### Computed surface energy, electron affinity and band gap across films with (100) faces that contain oxygen

Below are 15 films with (100) faces that contain oxygen with their surface energy, electron affinity and band gap. All values were calculated in GPAW at the PBEsol level.

```
crystal	crystal structure	film	surface energy (J/m²)	electron affinity (eV)	band gap (eV)
Ba2CaB2O6(100)	C2/m	8.4 Å	0.9	0.97	3.089
BaSrTiO4(100)	I4mm	7.9 Å	0.9	1.41	2.381
KLaTiO4(100)	P4/nmm	7.6 Å	0.8	1.68	2.941
Ca4P2O(100)	I4/mmm	4.5 Å	0.7	1.96	1.115
BaSrHf2O6(100)	I-42m	11.6 Å	1.3	2.18	3.730
ScNbO4(100)	Pmn2_1	8.5 Å	1.2	3.33	2.489
NbAlO4(100)	C2/m	5.8 Å	0.7	3.91	3.659
ZrO2(100)	P2_1/c	5.1 Å	1.5	4.02	3.350
MgZn5O6(100)	C2	9.7 Å	1.1	4.69	1.469
ZnO(100)	P4_2/mnm	11.1 Å	0.7	4.77	0.960
Al3Cu2AgO6(100)	C2/m	19.4 Å	2.8	5.05	0.544
SnSiO4(100)	Pmn2_1	7.4 Å	1.7	5.90	0.591
SnO2(100)	P4_2/mnm	11.9 Å	1.3	6.58	1.490
Sn3PbO8(100)	Cmmm	10.2 Å	1.1	6.75	0.555
ZrGeO4(100)	Cmmm	9.8 Å	1.0	6.98	0.605
```

Most crystals with a larger band gap have a smaller electron affinity, but the trend is not strict. Against the trend, NbAlO4(100) has an electron affinity of 3.91 eV, larger than the 1.41 eV of BaSrTiO4(100), even though its band gap of 3.659 eV is larger than the 2.381 eV of BaSrTiO4(100). Mean band gap: 3.067 eV for the 3 crystals that contain barium, 1.647 eV for the rest.